**Crystals that contain tantalum and their calculated mean nearest-neighbour distance and density**

For 13 crystals that contain tantalum, the mean nearest-neighbour distance and density listed in the table are results of calculations carried out with SIESTA at the PW91 level. The column of mean atomic masses derives from the formulas and not from the calculations.

```
crystal    structure  mean nearest-neighbour distance (Å)  mean atomic mass (u)  density (g/cm³)
Ta2O5           Cmmm                                 1.94                  63.1             7.47
YTaO4           P2/c                                 1.99                  55.6             7.37
Ta3WO8          Pmmm                                 2.02                  71.2            10.04
TaCrN2           P-6                                 2.04                  65.2            10.43
Ba2ScTaO6      Fm-3m                                 2.21                  59.7             6.97
ZrTa5C6         C2/m                                 2.24                  89.0            12.87
ZrTaC2          Imma                                 2.27                  74.0            10.17
Ta2NbWS8        P2/m                                 2.43                  74.6             6.46
TiTaSi4         F222                                 2.56                  56.9             6.50
TaMo5         P4/mmm                                 2.75                 110.1            11.26
Ta3Nb2Ru3       R-3m                                 2.76                 129.0            12.67
TaAu3          Fm-3m                                 2.84                 193.0            18.23
Ta3Au          Fm-3m                                 2.86                 185.0            17.10
```

On the whole, the mean atomic mass and the mean nearest-neighbour distance rise together: where the mean atomic mass is higher, the mean nearest-neighbour distance is usually larger too. One pair that goes against it is Ta3WO8 and TiTaSi4. Although Ta3WO8 has the higher mean atomic mass, 71.2 u compared with 56.9 u, its mean nearest-neighbour distance of 2.02 Å is smaller than the 2.56 Å of TiTaSi4.